# Young's modulus, longitudinal speed of sound, Debye temperature and mean nearest-neighbour distance for a set of crystals that contain ruthenium

For 16 crystals that contain ruthenium, the Young's modulus, longitudinal speed of sound, Debye temperature and mean nearest-neighbour distance were calculated with PET-MAD-S 1.6 using UPET. The results are given in the table.

<table>
<tr><th>crystal</th><th>structure</th><th>Young's modulus (GPa)</th><th>longitudinal speed of sound (km/s)</th><th>elastic Debye temperature (K)</th><th>mean nearest-neighbour distance (Å)</th></tr>
<tr><td>PaInRu2</td><td>Heusler</td><td>134.2</td><td>4.22</td><td>253</td><td>2.862</td></tr>
<tr><td>LiIn2Ru</td><td>Heusler</td><td>102.6</td><td>4.31</td><td>280</td><td>2.800</td></tr>
<tr><td>Ta4RuOs3</td><td>C2</td><td>239.8</td><td>4.24</td><td>297</td><td>2.698</td></tr>
<tr><td>NbAgRu2</td><td>Heusler</td><td>163.6</td><td>5.11</td><td>315</td><td>2.695</td></tr>
<tr><td>Ru2Mo2As3C</td><td>P3m1</td><td>184.3</td><td>5.26</td><td>378</td><td>2.401</td></tr>
<tr><td>Sc2AlRu3</td><td>P-3m1</td><td>169.3</td><td>5.63</td><td>391</td><td>2.654</td></tr>
<tr><td>Ga2Ru</td><td>P4/mmm</td><td>182.4</td><td>5.24</td><td>392</td><td>2.540</td></tr>
<tr><td>RuWN</td><td>P4/nmm</td><td>321.4</td><td>5.87</td><td>427</td><td>2.279</td></tr>
<tr><td>NbPtRu2</td><td>P4/mmm</td><td>368.7</td><td>5.69</td><td>440</td><td>2.749</td></tr>
<tr><td>Zr2RuC</td><td>P6_3/mmc</td><td>225.2</td><td>6.10</td><td>444</td><td>2.435</td></tr>
<tr><td>Ru2SiGe</td><td>P-3m1</td><td>300.9</td><td>6.21</td><td>494</td><td>2.517</td></tr>
<tr><td>Al4RhRu3</td><td>Im-3m</td><td>288.7</td><td>6.62</td><td>528</td><td>2.582</td></tr>
<tr><td>RuSi</td><td>CsCl type</td><td>325.5</td><td>6.80</td><td>552</td><td>2.524</td></tr>
<tr><td>ZrHfTiRuN4</td><td>P2/m</td><td>321.1</td><td>6.70</td><td>555</td><td>2.185</td></tr>
<tr><td>Al4Co3Ru</td><td>Im-3m</td><td>337.9</td><td>7.47</td><td>658</td><td>2.490</td></tr>
<tr><td>Ti4NbRuC3N3</td><td>Pm</td><td>354.7</td><td>8.26</td><td>722</td><td>2.112</td></tr>
</table>

The highest longitudinal speed of sound in the table is found for Ti4NbRuC3N3, with 8.26 km/s. The lowest longitudinal speed of sound is that of PaInRu2, with 4.22 km/s. The longitudinal speed of sound tends to increase with the Debye temperature: crystals whose Debye temperature is higher mostly have a higher longitudinal speed of sound. Ta4RuOs3 and LiIn2Ru do not follow this trend. Ta4RuOs3 has the higher Debye temperature (297 K against 280 K), but its longitudinal speed of sound is lower (4.24 km/s against 4.31 km/s). For the 3 crystals that contain nitrogen, the mean longitudinal speed of sound is 6.94 km/s. For the remaining crystals it is 5.61 km/s.